# Table of Young's modulus, elastic constant C12 and lattice parameter a for crystals of space group P-31m

For 7 crystals of space group P-31m, the table gives the Young's modulus, elastic constant C12 and lattice parameter a as calculated in CP2K at the LDA level.

| crystal | Young's modulus (GPa) | C12 (GPa) | a (Å) |
|---|---|---|---|
| GeSn2Se6 | 52.3 | 34 | 6.4543 |
| GaGeTe3 | 38.2 | 30 | 6.8772 |
| AsI3 | 16.9 | 10 | 7.0015 |
| ScI3 | 23.7 | 10 | 7.0124 |
| InGeTe3 | 40.4 | 26 | 7.0694 |
| SbI3 | 17.3 | 10 | 7.3188 |
| BiI3 | 16.5 | 9 | 7.4395 |

The elastic constant C12 ranges from 9 GPa for BiI3 to 34 GPa for GeSn2Se6. Crystals with a higher Young's modulus mostly have a higher elastic constant C12 as well.

The tendency does not hold for InGeTe3 and GaGeTe3. Although InGeTe3 has a higher Young's modulus (40.4 GPa against 38.2 GPa), its elastic constant C12 of 26 GPa is lower than the 30 GPa of GaGeTe3. Averaged over the 3 crystals that contain germanium, the elastic constant C12 is 30 GPa. For the rest it is 10 GPa.